**Table of calculated change in volume per atom, density of states near the Fermi level and distance to the site's neighbours: point defects in crystals that contain aluminium**

The change in volume per atom, density of states near the Fermi level and distance to the site's neighbours of 15 point defects in crystals that contain aluminium are listed in the table below. All values were calculated with PBE in VASP.

```
crystal     crystal structure                                                               defect  change in volume (%)  DOS within 0.4 eV of the Fermi level (states/eV per atom)  mean distance to neighbours (Å)
AlFe3                   Fm-3m                                           Ni-doped, cell of 32 atoms                 −0.12                                                      0.996                             2.48
Cr4AlGaC2               P-6m2                                                                25% P                  4.65                                                      0.856                             2.34
Ti2Al3Cu                   Cm                                                             16.7% Zn                 −0.50                                                      0.783                             2.79
AlIn3Sb3As               Pmmm                                                             5.56% Cd                 −0.12                                                      0.498                             3.08
Al3CoNiRu                P3m1                                                               25% Pd                  0.82                                                      0.487                             2.57
TiAl2                    Cmmm                                           Ta-doped, cell of 36 atoms                  0.12                                                      0.478                             2.85
NbAl3Pt2               Pmc2_1                                                             12.5% Pd                  0.04                                                      0.464                             2.76
TiAlAs                   Fdd2  Hf-doped, +2.4% biaxial strain in the (001) plane, cell of 24 atoms                  0.61                                                      0.386                             2.88
Zr2AlN               P6_3/mmc                                                             12.5% Ge                 −0.55                                                      0.379                             3.10
TiAl6W                 P4/mmm                                           Nb-doped, cell of 32 atoms                  0.17                                                      0.345                             2.81
Nb4AlC3              P6_3/mmc                                                               25% Si                 −0.72                                                      0.344                             2.93
Al3Cu2                  P-3m1                                                             11.1% Sn                  5.08                                                      0.325                             2.88
AlCu2Ag                  P2/m                                                             12.5% Au                 −0.08                                                      0.291                             2.73
TaAlSiC                   R3m                                                               25% Ag                  3.16                                                      0.290                             2.37
AlGaAsN                  Pmm2                                                               25% Si                 −1.18                                                      0.146                             1.82
```

The highest density of states near the Fermi level in the table is found for Ni-doped AlFe3 (0.996 states/eV per atom), and the lowest density of states near the Fermi level for AlGaAsN with 25% Si (0.146 states/eV per atom). Within this set, the change in volume per atom cannot be inferred from the density of states near the Fermi level, as no clear trend connects the two.